Table of density of states near the Fermi level and Fermi velocity for crystals of two elements

This table collects calculated density of states near the Fermi level and Fermi velocity for 8 crystals of two elements, obtained with vdW-DF-cx in VASP. The crystal structures were relaxed beforehand with a different method, r2SCAN. The mean atomic mass is not a calculated result but follows from the formula.

| crystal | mean atomic mass (u) | DOS within 0.2 eV of the Fermi level (states/eV per atom) | mean Fermi velocity (×10⁵ m/s) |
|---|---|---|---|
| MoB2 (P6/mmm) | 39 | 0.49 | 6.429 |
| HfN (rock salt) | 96 | 0.30 | 10.910 |
| HfAl (Cmcm) | 103 | 0.59 | 4.610 |
| AlPt (CsCl type) | 111 | 0.34 | 9.224 |
| PtRh2 (Immm) | 134 | 1.64 | 3.930 |
| PtRu (WC type) | 148 | 1.41 | 3.534 |
| PtRu (P4/mmm) | 148 | 1.39 | 4.685 |
| Au2Pt (Immm) | 196 | 0.41 | 7.652 |

In this table, the density of states near the Fermi level tends to fall as the Fermi velocity rises. The tendency does not hold for PtRh2 and PtRu (WC type). With 3.930 ×10⁵ m/s against 3.534 ×10⁵ m/s, PtRh2 leads in Fermi velocity, while its density of states near the Fermi level of 1.64 states/eV per atom is higher than the 1.41 states/eV per atom of PtRu (WC type). The density of states near the Fermi level of HfAl is 0.59 states/eV per atom and that of PtRu (P4/mmm) is 1.39 states/eV per atom, although their Fermi velocity is nearly the same: 4.610 ×10⁵ m/s against 4.685 ×10⁵ m/s.